In this exercise we examine 11 sulfur-doped crystals. The table reports their gap between filled and empty levels, substitution energy and change in volume per atom, each calculated with r2SCAN+rVV10 as implemented in the unnamed code.

| crystal | crystal structure | defect | gap between filled and empty levels (eV) | substitution energy (eV) | change in volume (%) |
|---|---|---|---|---|---|
| Ca2SiO4 | I4/mmm | S-doped, cell of 35 atoms | 4.23 | 6.626 | 6.0 |
| BaTiO3 | Amm2 | S-doped, cell of 40 atoms | 2.31 | 4.090 | 4.1 |
| InCuO2 | R-3m | S-doped, cell of 28 atoms | 0.75 | 2.403 | 3.6 |
| CaF2 | fluorite | S-doped, cell of 48 atoms | 0.00 | 7.627 | 3.4 |
| Sr3Ti2O7 | I4/mmm | S-doped, cell of 48 atoms | 1.86 | 4.189 | 2.7 |
| MnCN2 | R-3m | S-doped, cell of 32 atoms | 0.00 | 2.903 | 2.5 |
| Cd2Si2As3P | C2 | S-doped, cell of 32 atoms | 0.00 | 0.498 | 0.7 |
| WMoTe2Se2 | P3m1 | S-doped, cell of 36 atoms | 0.54 | −0.437 | −0.5 |
| CdCuAgSnSe4 | I-4 | S-doped, cell of 40 atoms | 0.02 | −0.238 | −0.7 |
| GeSb2Te4 | R3m | S-doped, cell of 28 atoms | 0.14 | −0.091 | −1.2 |
| CdTe | wurtzite | S-doped, cell of 36 atoms | 1.16 | −0.456 | −1.8 |

The substitution energy is highest for S-doped CaF2, which reaches 7.627 eV, and lowest for S-doped CdTe, which has −0.456 eV. A higher substitution energy is generally accompanied by a larger change in volume per atom in this table. The tendency does not hold in every case. Compare S-doped CaF2 and S-doped BaTiO3: the former has the higher substitution energy (7.627 eV against 4.090 eV), but its change in volume per atom is smaller (3.4 % against 4.1 %). For the 3 crystals that contain tellurium, the mean substitution energy amounts to −0.328 eV, compared with 3.512 eV for the remainder of the table. The defect energies are for neutral defects, with atoms exchanged with the pure elements.